Here are minimum direct gaps for 11 crystals of space group P-3m1. The calculations used HSE06 and were carried out in the unnamed plane-wave code. The input structures had been relaxed with rVV10. The mean atomic mass is derived from the formula, not from the calculations.

| crystal | minimum direct gap (eV) | mean atomic mass (u) |
|---|---|---|
| GeBi4Te7 | 0.750 | 150 |
| Ge2Sb2Te5 | 0.640 | 114 |
| Y2Ge2Te5 | 1.324 | 107 |
| Sc2Ge2Te5 | 1.114 | 97 |
| HgGe2Br6 | 2.609 | 92 |
| MgGe2Br6 | 3.126 | 72 |
| Sn3Se2S4 | 1.661 | 71 |
| Hf3TiS8 | 1.269 | 70 |
| ZrSn3S8 | 2.236 | 59 |
| GeSnO4 | 3.056 | 43 |
| AlGaBN3 | 2.680 | 25 |

The minimum direct gap ranges from 0.640 eV for Ge2Sb2Te5 to 3.126 eV for MgGe2Br6. A larger minimum direct gap tends to go with a lower mean atomic mass. Compare HgGe2Br6 with Hf3TiS8. The minimum direct gap of HgGe2Br6, 2.609 eV, is larger than the 1.269 eV of Hf3TiS8. The mean atomic mass of HgGe2Br6, 92 u, is higher than the 70 u of Hf3TiS8. This goes against the tendency. For the 4 crystals that contain tellurium, the minimum direct gap averages 0.957 eV. For all others it averages 2.377 eV.